**Crystals that contain palladium, with calculated net spin moment per atom and formation energy**

The table below lists the net spin moment per atom and formation energy of 13 crystals that contain palladium, all calculated with PBE+U in VASP.

```
crystal	structure	net moment per atom (μB)	formation energy (eV/atom)
Eu6Al16Pd7	Fm-3m	1.5	-0.60
GdPd3As2	C2/m	0.4	-0.78
GdPdPb	P6_3/mmc	2.4	-0.64
Na4CrPdO5	Cmcm	0.2	-1.71
Gd2MgPd2	P4/mbm	3.0	-0.72
NaMnPdF6	P4_2nm	0.4	-2.39
EuPd2Sn2	P4/nmm	1.4	-0.71
Gd11Zn9Pd4	Cmmm	3.4	-0.48
KMnPdF5	Imma	0.0	-2.48
Na2Co3PdO6	C2/m	0.2	-1.30
Gd2Pd2Bi	P4/mbm	2.9	-0.84
Gd3Pd7BC	P6_3/mmc	1.8	-0.47
Ca2VPdO5	P-1	0.1	-2.44
```

There is a general tendency for the net spin moment per atom to increase along with the formation energy, with some departures from it. A case that does not fit is the comparison of Eu6Al16Pd7 (formation energy -0.60 eV/atom, net spin moment per atom 1.5 μB) with Gd2MgPd2 (formation energy -0.72 eV/atom, net spin moment per atom 3.0 μB), where the higher formation energy is accompanied by a smaller net spin moment per atom. Of all entries, Gd3Pd7BC shows the highest formation energy (-0.47 eV/atom). At the other end stands KMnPdF5, with -2.48 eV/atom.